### Table of density and Debye temperature for crystals that contain selenium

The table below lists the density and Debye temperature of 8 crystals that contain selenium. All values were calculated with SevenNet-l3i5+D3(BJ) in SevenNet 0.13.0.

```
crystal      structure  density (g/cm³)  elastic Debye temperature (K)
CdAg2GeSe4       I-42m            5.677                         143.54
ZnCdSe2           P3m1            5.425                         182.81
ZnCdSe2            R3m            5.439                         186.24
NaSbSe2           R-3m            5.047                         226.84
Zn5TeSe2S2       I-4m2            5.008                         250.12
Mg7Se2S5         I-4m2            2.489                         305.01
Mg3Cd3Se2S4         Cm            4.909                         329.01
LiScSe2       I4_1/amd            4.434                         345.28
```

Looking down the table, one sees that the density mostly runs opposite to the Debye temperature: crystals with a higher Debye temperature usually have a lower density. A comparison of ZnCdSe2 (R3m) with ZnCdSe2 (P3m1) runs against this tendency: ZnCdSe2 (R3m) has a higher Debye temperature (186.24 K against 182.81 K), and yet its density, 5.439 g/cm³, is higher than the 5.425 g/cm³ of ZnCdSe2 (P3m1). Among the crystals in the table, CdAg2GeSe4 has the highest density (5.677 g/cm³) and Mg7Se2S5 has the lowest density (2.489 g/cm³). Whether all of these crystals can be made is not something these calculations show, and some exist only on paper.